## Crystals that contain nickel: formation energy and mean nearest-neighbour distance

The table lists the formation energy and mean nearest-neighbour distance of 9 crystals that contain nickel, calculated with revPBE in VASP. No calculation is needed for the mean atomic mass: the formula gives it.

```
crystal           formation energy (eV/atom)  mean nearest-neighbour distance (Å)  mean atomic mass (u)
Ni2BrN (P3m1)                           0.36                                 2.00                    53
Ni3Pd (Fm-3m)                           0.11                                 2.53                    71
Ni3Sb (Fm-3m)                          -0.10                                 2.59                    74
NiP3 (Im-3)                            -0.28                                 2.26                    38
Ni3IrSi2Ge2 (Pm)                       -0.42                                 2.36                    71
Ni3Sn (Fm-3m)                          -0.13                                 2.59                    74
Ni3Pt (Fm-3m)                           0.03                                 2.54                    93
NiAs3 (Im-3)                           -0.18                                 2.42                    71
Ni2Ge (P6_3/mmc)                       -0.26                                 2.42                    63
```

In most pairs of crystals, the one with the higher mean atomic mass also has the larger mean nearest-neighbour distance. Compare Ni3IrSi2Ge2 and Ni2Ge: the mean atomic mass is 71 u against 63 u, so higher for Ni3IrSi2Ge2, but the mean nearest-neighbour distance of Ni3IrSi2Ge2, 2.36 Å, is smaller than the 2.42 Å of Ni2Ge.